**The elastic constant C12, elastic constant C44 and lattice parameter a of crystals of the CsCl type**

Below, 11 crystals of the CsCl type are compared by their elastic constant C12, elastic constant C44 and lattice parameter a, each calculated with SevenNet-0 as implemented in SevenNet.

```
crystal  C12 (GPa)  C44 (GPa)  a (Å)
NiB          266.9      75.50  2.510
AlCo         163.8     107.42  2.855
AlRh         181.1      66.04  3.004
MnZn          67.3      36.42  3.010
AlIr         226.1      45.74  3.018
FePd         165.4      60.50  3.054
TiMo         163.8      30.55  3.163
HfRu         186.2      30.63  3.247
ScAl          85.8      37.44  3.383
NaAg          25.6      19.91  3.561
LiGd          24.9      22.58  3.753
```

Of all entries, AlCo shows the highest elastic constant C44, 107.42 GPa, and NaAg the lowest, 19.91 GPa. The lattice parameter a and the elastic constant C44 tend to run counter to each other, with a larger lattice parameter a generally accompanied by a lower elastic constant C44. Not every crystal follows this pattern. Compare FePd and MnZn, whose lattice parameter a values are 3.054 Å and 3.010 Å, respectively. Although the lattice parameter a of FePd is larger, its elastic constant C44 (60.50 GPa) is higher than that of MnZn (36.42 GPa). Down the group, the elastic constant C44 decreases step by step: AlCo 107.42 GPa, AlRh 66.04 GPa, AlIr 45.74 GPa. The mean elastic constant C44 is 64.16 GPa among the 4 crystals that contain aluminium and 39.44 GPa among the rest.